## Scandium vacancies and their calculated outward shift of the neighbours and defect formation energy

The table lists the outward shift of the neighbours and defect formation energy of 8 scandium vacancies. All values were calculated with PET-MAD-S 1.6 in UPET.

```json
[
  {"crystal": "ScAlAg2", "crystal structure": "Heusler", "defect": "Sc vacancy, cell of 31 atoms", "mean outward shift of neighbours (Å)": -0.377, "defect formation energy (eV)": 1.5},
  {"crystal": "Sc2ZnAl", "crystal structure": "Heusler", "defect": "Sc vacancy, cell of 31 atoms", "mean outward shift of neighbours (Å)": -0.226, "defect formation energy (eV)": 2.3},
  {"crystal": "ScRuP", "crystal structure": "P-62m", "defect": "Sc vacancy, cell of 26 atoms", "mean outward shift of neighbours (Å)": -0.009, "defect formation energy (eV)": 3.2},
  {"crystal": "ScNbC2", "crystal structure": "R-3m", "defect": "Sc vacancy, +1% biaxial strain in the (0001) plane, cell of 27 atoms", "mean outward shift of neighbours (Å)": 0.062, "defect formation energy (eV)": 7.8},
  {"crystal": "ScTaInC", "crystal structure": "P6_3mc", "defect": "Sc vacancy, +0.8% biaxial strain in the (0001) plane, cell of 31 atoms", "mean outward shift of neighbours (Å)": 0.088, "defect formation energy (eV)": 4.1},
  {"crystal": "ScN", "crystal structure": "rock salt", "defect": "Sc vacancy, cell of 31 atoms", "mean outward shift of neighbours (Å)": 0.116, "defect formation energy (eV)": 4.3},
  {"crystal": "Sc8ZrN6", "crystal structure": "R-3", "defect": "Sc vacancy (6-fold site), cell of 29 atoms", "mean outward shift of neighbours (Å)": 0.164, "defect formation energy (eV)": 3.9},
  {"crystal": "ScCu2IN2", "crystal structure": "P-6m2", "defect": "Sc vacancy, cell of 23 atoms", "mean outward shift of neighbours (Å)": 0.179, "defect formation energy (eV)": 4.8}
]
```

Crystals with a larger outward shift of the neighbours mostly have a higher defect formation energy as well. The Sc vacancy in Sc8ZrN6 and the Sc vacancy in ScNbC2 form an exception. The Sc vacancy in Sc8ZrN6 has the larger outward shift of the neighbours of the two, with 0.164 Å against 0.062 Å. Its defect formation energy, however, is lower, with 3.9 eV against 7.8 eV. Of the crystals in the table, 3 contain nitrogen. For these, the outward shift of the neighbours averages 0.153 Å. For the rest, it averages −0.092 Å. The largest outward shift of the neighbours belongs to the Sc vacancy in ScCu2IN2. The smallest outward shift of the neighbours belongs to the Sc vacancy in ScAlAg2. The defects are neutral. Their energies are for atoms exchanged with the pure elements.